Volume per atom and density of crystals of space group P6mm that contain selenium

Calculated values of volume per atom and density are reported here for 17 crystals of space group P6mm that contain selenium. They were obtained with VASP 6.6.1 at the PBE level.

```
crystal         volume per atom (Å³)  density (g/cm³)
Pt2SnSe3                        19.6            10.52
Si2Bi2Se                        28.0             6.57
Hf2Pd2Se2Br2O3                  22.0             6.41
Cd3TeSe2                        27.6             6.24
SbSe2                           25.9             5.98
HfNbSe4                         27.6             5.89
SnSe2                           26.3             5.83
HoNbSe3                         30.0             5.48
Ga3InSe2                        24.6             5.42
Zn2CdSe3                        25.1             5.30
ScInTeSe                        29.6             5.14
Be2Se3                          17.9             4.72
ZnBe2Se3                        22.1             4.01
Sc2GeSe                         25.7             3.90
Be4Se3                          17.1             3.80
Be3TeSe2                        27.2             3.18
ZnBe3Se4                        32.8             2.58
```

The density ranges from 2.58 g/cm³ for ZnBe3Se4 to 10.52 g/cm³ for Pt2SnSe3. The data do not reveal any clear connection between the density and the volume per atom.

The relation used throughout is that density equals mean atomic mass divided by volume per atom. The factor 1.6605 converts from u per Å³ to g/cm³. Averaged over the 5 crystals that contain beryllium, the density is 3.66 g/cm³. For the other crystals the average is 6.06 g/cm³. The densities reported here may be slightly low, as PBE usually yields volumes a little larger than measured.